Point defects in crystals that contain oxygen: calculated distance to the site's neighbours, maximum gap near the Fermi level and change in volume per atom

Calculations with PBE in VASP 6.6.1 yielded the distance to the site's neighbours, maximum gap near the Fermi level and change in volume per atom of 17 point defects in crystals that contain oxygen, which are listed below.

| crystal | crystal structure | defect | mean distance to neighbours (Å) | max. gap near the Fermi level (eV) | change in volume (%) |
|---|---|---|---|---|---|
| Cd2As2O7 | C2/m | Cl-doped, cell of 33 atoms | 2.86 | 1.3 | 3.529 |
| SrTiO3 | P4mm | Pb-doped, cell of 30 atoms | 2.84 | 2.0 | 0.982 |
| Ba2SrO3 | P-3m1 | 25% La | 2.53 | 2.0 | -4.465 |
| LaLuY2O6 | P3m1 | Sr-doped, cell of 30 atoms | 2.45 | 4.2 | 2.079 |
| Ta3NbO10 | Cm | F-doped, cell of 28 atoms | 2.21 | 2.1 | 0.964 |
| InGaZnO4 | R3m | Pb-doped, cell of 28 atoms | 2.19 | 0.5 | 5.016 |
| YAlO3 | Imma | Hf-doped, cell of 40 atoms | 2.18 | 4.3 | -0.480 |
| TiO2 | Pbcn | F-doped, cell of 24 atoms | 2.14 | 2.5 | 1.252 |
| ZrO2 | P2_1/c | 25% Nb | 2.13 | 2.9 | -1.841 |
| MgZnO2 | P3m1 | In-doped, cell of 32 atoms | 2.13 | 1.1 | 2.751 |
| Al2Ga2SiO8 | Cm | Ge-doped, cell of 26 atoms | 2.07 | 2.2 | 3.625 |
| Ba2YTaO6 | Fm-3m | W-doped, cell of 40 atoms | 1.98 | 2.9 | -0.457 |
| MgZn3O4 | Pm | 12.5% N | 1.98 | 0.8 | -0.301 |
| AlGaO3 | Cm | 5.56% N | 1.93 | 1.8 | 0.825 |
| SiGeO4 | Cmmm | N-doped, cell of 24 atoms | 1.87 | 1.8 | 0.964 |
| HgSb2O6 | P-31m | P-doped, cell of 27 atoms | 1.75 | 0.6 | -4.250 |
| SiO2 | P3_121 | N-doped, cell of 27 atoms | 1.71 | 3.9 | 1.046 |

The largest change in volume per atom in the table is that of Pb-doped InGaZnO4, at 5.016 %, whereas Ba2SrO3 with 25% La, at -4.465 %, has the smallest. We find no systematic dependence of the change in volume per atom on the distance to the site's neighbours among these crystals. For the 3 crystals that contain gallium, the mean change in volume per atom amounts to 3.155 %. The remaining crystals average 0.127 %.